### Volume per atom and density of crystals that contain carbon

The volume per atom and density reported here for 12 crystals that contain carbon are calculated values. I obtained them with optB88-vdW, as implemented in CP2K, and list them in the table.

| crystal | structure | volume per atom (Å³) | density (g/cm³) |
|---|---|---|---|
| Ti2Te2C | I4/mmm | 23.299 | 5.2 |
| Sc3AlC | Pm-3m | 18.180 | 3.2 |
| Zr3CN2 | Immm | 12.589 | 6.9 |
| ZrTa3C4 | Cmmm | 11.594 | 12.2 |
| TiTaNbC3 | P3m1 | 10.875 | 9.1 |
| Hf2C | CdI2 type | 16.374 | 12.5 |
| Ti2Se2C | I4/mmm | 19.849 | 4.4 |
| SnC | P6_3mc | 16.795 | 6.5 |
| Na6TeC | P-6m2 | 25.333 | 2.3 |
| Hf2WC3 | I4/mmm | 11.699 | 13.6 |
| Rb2PtC2 | P-3m1 | 26.533 | 4.9 |
| Si6GeC | Pm | 18.003 | 2.9 |

The volume per atom and the density broadly run against each other in this table. A larger volume per atom usually comes with a lower density. This does not hold for Ti2Te2C and Si6GeC. Although Ti2Te2C has the larger volume per atom (23.299 Å³ against 18.003 Å³), its density (5.2 g/cm³) is higher than that of Si6GeC (2.9 g/cm³). Ti2Te2C occupies more volume per atom than Si6GeC and is nevertheless denser. This is because the mean atomic mass of Ti2Te2C, 72.6 u, exceeds that of Si6GeC, 31.6 u, by more than enough to offset the larger volume. At 26.533 Å³, the volume per atom of Rb2PtC2 is the largest in the table. The smallest volume per atom, 10.875 Å³, belongs to TiTaNbC3.